**Maximum atomic spin moment and distance to the site's neighbours for silver-doped crystals: calculated values**

The following table holds calculated values of the maximum atomic spin moment and distance to the site's neighbours for 9 silver-doped crystals. The calculations were done with r2SCAN in the unnamed code.

| crystal | crystal structure | defect | max. spin moment of an atom (μB) | mean distance to neighbours (Å) |
|---|---|---|---|---|
| SiO2 | Ibam | Ag-doped, cell of 54 atoms | 0.17 | 1.9787 |
| SnSiO4 | I-4 | Ag-doped, cell of 30 atoms | 0.17 | 1.9498 |
| MgSe | zinc blende | Ag-doped, cell of 54 atoms | 0.18 | 2.6357 |
| InN | zinc blende | Ag-doped, cell of 32 atoms | 0.37 | 2.2354 |
| Mg2Zn3O5 | R-3m | Ag-doped, cell of 40 atoms | 0.37 | 2.2506 |
| Cd2SnO4 | Pbam | Ag-doped, cell of 28 atoms | 0.42 | 2.3799 |
| ZrO2 | Pca2_1 | Ag-doped, cell of 24 atoms | 0.43 | 2.2437 |
| Cu2GeO4 | I4_1/amd | Ag-doped, cell of 28 atoms | 0.69 | 2.1124 |
| LaAlO3 | R-3c | Ag-doped, cell of 40 atoms | 0.84 | 2.0911 |

Within this table, the distance to the site's neighbours gives no clear indication of the maximum atomic spin moment. The distance to the site's neighbours ranges from 1.9498 Å for Ag-doped SnSiO4 to 2.6357 Å for Ag-doped MgSe.